**Calculated work function and density of states near the Fermi level of sheets that contain tellurium**

For 6 sheets that contain tellurium, we calculated the work function and density of states near the Fermi level with LDA, using CP2K, and collect the results in the following table. We did not relax the structures again. They had already been relaxed with PBE+D3(BJ).

```
crystal            form  work function (eV)  DOS within 0.2 eV of the Fermi level (states/eV per atom)
VTeSe          2 layers                5.13                                                      0.648
TiTe2          2 layers                5.09                                                      0.466
GaSbTeSe2  single layer                5.40                                                      0.320
ZrTe2          3 layers                5.15                                                      0.320
MoTe2      single layer                4.66                                                      0.262
LaYTe6         2 layers                5.23                                                      0.260
```

The work function does not follow the density of states near the Fermi level in any obvious way here. Of all entries, GaSbTeSe2 shows the largest work function, at 5.40 eV, while MoTe2 shows the smallest work function, at 4.66 eV.